**Crystals that contain mercury: effective electron mass, effective hole mass and band gap**

The table lists effective electron mass, effective hole mass and band gap for 7 crystals that contain mercury, calculated with PBE+D3(BJ) in GPAW 26.7.0. The crystal structures had been relaxed with PBEsol before these calculations. The mean atomic mass is not a result of the calculations. It follows directly from the formula.

| crystal | electron mass (mₑ) | hole mass (mₑ) | band gap (eV) | mean atomic mass (u) |
|---|---|---|---|---|
| Zn6BeHgS8 (P3m1) | 0.2 | 0.763 | 1.28 | 54 |
| MgZn6HgS8 (P3m1) | 0.2 | 0.538 | 1.16 | 55 |
| Zn6CdHgS8 (P3m1) | 0.2 | 0.480 | 0.91 | 60 |
| Ga2HgS4 (I-4) | 0.2 | 0.400 | 1.75 | 67 |
| Ga2HgSe4 (I-4) | 0.1 | 0.234 | 1.07 | 94 |
| Mg2HgTe3 (P3m1) | 0.1 | 0.179 | 0.71 | 105 |
| MgZnHgTe3 (P3m1) | 0.1 | 0.145 | 0.57 | 112 |

The band gap ranges from 0.57 eV for MgZnHgTe3 up to 1.75 eV for Ga2HgS4. The effective electron mass and the band gap tend to rise together: a larger effective electron mass usually comes with a larger band gap.

Zn6CdHgS8 and Ga2HgSe4 go against this. The effective electron mass is 0.2 mₑ for Zn6CdHgS8 and 0.1 mₑ for Ga2HgSe4, while the band gap is 0.91 eV for Zn6CdHgS8 and 1.07 eV for Ga2HgSe4, so Zn6CdHgS8 has the smaller band gap despite its larger effective electron mass. A mean band gap of 1.27 eV holds for the 4 crystals that contain sulfur, compared with 0.78 eV for the others.